For a first look at crystals that contain sulfur, the table shows the formation energy, mean nearest-neighbour distance and density of 10 of them, as calculated with MACE-MPA-0 in MACE. The mean atomic mass only depends on which atoms are in the formula, so it is not part of the calculated results.

```
crystal       structure  formation energy (eV/atom)  mean nearest-neighbour distance (Å)  density (g/cm³)  mean atomic mass (u)
AlAgSiS4            I-4                     -0.7084                               2.2233            3.078                  41.6
KRu2S6            Fd-3m                     -0.1936                               2.4441            3.596                  48.2
K3NbAg6P2S12       I222                     -0.5591                               2.3802            3.744                  54.3
GaCu2BS4          I-42m                     -0.4306                               2.0884            4.200                  42.0
La2NiSiS6        P4/mmm                     -1.0967                               2.4455            4.760                  55.7
Zn2CdSe2S            Cm                     -0.7005                               2.4462            4.913                  72.2
VS            NiAs type                     -0.8612                               2.3756            5.205                  41.5
LiBiS2           P4/mmm                     -0.6764                               2.7163            5.291                  70.0
Pb5Se2S3           R-3m                     -0.5539                               3.0440            7.535                 129.0
Pb8Se5S3           Pmm2                     -0.5619                               3.0468            7.654                 134.3
```

Of all the crystals in the table, Pb8Se5S3 has the largest mean nearest-neighbour distance, 3.0468 Å, and GaCu2BS4 has the smallest, 2.0884 Å. There is a tendency here: a larger mean nearest-neighbour distance usually goes along with a higher mean atomic mass. The trend is not followed by VS and GaCu2BS4. The mean nearest-neighbour distance of VS is larger (2.3756 Å, against 2.0884 Å for GaCu2BS4), while the mean atomic mass of VS, at 41.5 u, is lower than the 42.0 u of GaCu2BS4.

One caution: these calculations can't show whether every crystal here can be made. Some are only known on paper.